Calculated elastic constant C33 and mean nearest-neighbour distance for crystals that contain copper

What follows are calculated elastic constant C33 and mean nearest-neighbour distance for 7 crystals that contain copper. I did the calculations in UPET at the PET-OMat-S level.

| crystal | C33 (GPa) | mean nearest-neighbour distance (Å) |
|---|---|---|
| CuAgN (P6_3/mmc) | 106 | 2.21 |
| Cu2PbPN (P4/mmm) | 71 | 2.25 |
| Cu2AuAsSe4 (P-42m) | 74 | 2.45 |
| Cd3Cu3P4 (P-42m) | 98 | 2.46 |
| Al6CuPt (P-6m2) | 164 | 2.53 |
| AlCu2Mo (P4/mmm) | 184 | 2.57 |
| ThAl8Cu4 (I4/mmm) | 160 | 2.65 |

As far as I can see, mean nearest-neighbour distance and elastic constant C33 tend to rise together here. I'd point out Cu2AuAsSe4 and CuAgN as a counterexample. Cu2AuAsSe4 has a mean nearest-neighbour distance of 2.45 Å and CuAgN one of 2.21 Å, while their elastic constants C33 are 74 GPa and 106 GPa, so the elastic constant C33 of Cu2AuAsSe4 is lower. The mean nearest-neighbour distance ranges from 2.21 Å for CuAgN up to 2.65 Å for ThAl8Cu4.